Band gap, electron affinity and ionisation energy of sheets that contain bromine

The table lists the band gap, electron affinity and ionisation energy of 8 sheets that contain bromine, all calculated with HSE06 in VASP. Before these calculations, all structures were relaxed with a different method, rev-vdW-DF2.

| crystal | form | band gap (eV) | electron affinity (eV) | ionisation energy (eV) |
|---|---|---|---|---|
| CdBr2 | parallel, Br over Cd | 4.3 | 3.78 | 8.04 |
| CrBr3 | single layer | 3.1 | 4.44 | 7.51 |
| FeBr3 | 2 layers | 2.1 | 5.39 | 7.48 |
| VBr3 | 2 layers | 2.3 | 5.03 | 7.28 |
| MnZnBr4 | 2 layers | 3.7 | 3.53 | 7.23 |
| CrSBr | single layer | 1.9 | 5.07 | 7.01 |
| GePbPBr | 2 layers | 1.1 | 4.46 | 5.52 |
| Sn2AsBr | single layer | 1.0 | 4.45 | 5.43 |

No crystal in the table exceeds the band gap of CdBr2, and none falls below that of Sn2AsBr. In most pairs of crystals, the one with the higher ionisation energy also has the larger band gap. Compare FeBr3 and MnZnBr4: the ionisation energy is 7.48 eV for FeBr3 and 7.23 eV for MnZnBr4, while the band gap is 2.1 eV and 3.7 eV. Against the tendency, the band gap of FeBr3 is smaller. The ionisation energy barely separates VBr3 (7.28 eV) from MnZnBr4 (7.23 eV), while the band gap does: 2.3 eV against 3.7 eV.